The table lists the band gap, electron affinity and ionisation energy of 12 films that contain arsenic, calculated with HSE06 in VASP. Before these calculations, all structures had been relaxed with PBEsol.

\begin{tabular}{lrrrrr}
\hline
crystal & crystal structure & film & band gap (eV) & electron affinity (eV) & ionisation energy (eV) \\
\hline
KSn2AsBr2(11-20) & P-6m2 & 6.3 Å & 0.6 & 4.09 & 4.7 \\
In3SbAs2(11-20) & P3m1 & 6.6 Å & 0.8 & 4.33 & 5.2 \\
Al3AsP2(100) & Imm2 & 5.9 Å & 1.0 & 5.01 & 6.0 \\
Al4SbAs2P(010) & Cm & 10.2 Å & 1.3 & 4.39 & 5.7 \\
In2SbAs(11-20) & R3m & 8.9 Å & 1.3 & 3.73 & 5.1 \\
Ga4InAs5(100) & I-4 & 9.1 Å & 1.3 & 3.93 & 5.3 \\
Ga2InSb2As(11-20) & P3m1 & 8.6 Å & 1.4 & 3.70 & 5.1 \\
Ga3SbAs2(100) & I-4m2 & 8.2 Å & 1.4 & 3.68 & 5.0 \\
Ga3Sb2As(100) & Imm2 & 8.4 Å & 1.4 & 3.68 & 5.1 \\
GaInAs2(11-20) & P3m1 & 10.3 Å & 1.6 & 3.72 & 5.4 \\
CaCd2As2(11-20) & P-3m1 & 4.4 Å & 1.7 & 3.31 & 5.0 \\
Al2GaAs3(100) & I-4m2 & 8.0 Å & 1.8 & 3.93 & 5.7 \\
\hline
\end{tabular}

Al2GaAs3(100) has the largest band gap in the table, 1.8 eV, and KSn2AsBr2(11-20) the smallest, 0.6 eV. Sorting by band gap shows a tendency: a larger band gap is usually paired with a smaller electron affinity. One exception is Al2GaAs3(100) against Ga3SbAs2(100): Al2GaAs3(100) has the larger band gap (1.8 eV against 1.4 eV), yet its electron affinity is larger (3.93 eV against 3.68 eV). Al3AsP2(100) also runs against the tendency. Its band gap is larger than that of KSn2AsBr2(11-20) (1.0 eV against 0.6 eV), yet its electron affinity is larger than that of KSn2AsBr2(11-20) (5.01 eV against 4.09 eV). The 6 crystals that contain gallium have a mean band gap of 1.5 eV. The others average 1.1 eV.